### Elastic constant C44 and volume per atom of crystals with the antifluorite structure

Below, the elastic constant C44 and volume per atom of 10 crystals with the antifluorite structure are shown. These values were obtained from PBEsol calculations in VASP. The mean atomic mass is not a result of the calculations. It follows from the formula.

| crystal | C44 (GPa) | mean atomic mass (u) | volume per atom (Å³) |
|---|---|---|---|
| Be2Ge | 73.52 | 30 | 12.64 |
| Mg2C | 57.66 | 20 | 13.30 |
| Rh2Bi | 38.77 | 138 | 19.13 |
| Cu2S | 36.70 | 53 | 13.70 |
| Ti2Pt | 25.71 | 97 | 18.39 |
| Ca2Ge | 20.02 | 51 | 30.05 |
| Ag2S | 15.19 | 83 | 18.80 |
| Mg2Cu | 9.65 | 37 | 20.02 |
| Ag2Se | 2.92 | 98 | 20.78 |
| In2Pb | 1.72 | 146 | 31.76 |

The elastic constant C44 ranges from 1.72 GPa for In2Pb to 73.52 GPa for Be2Ge. In most cases, a higher elastic constant C44 goes with a smaller volume per atom. Exceptions may occur. Against this tendency, the volume per atom of Rh2Bi (19.13 Å³) is larger than that of Ti2Pt (18.39 Å³), although Rh2Bi has a higher elastic constant C44 (38.77 GPa against 25.71 GPa).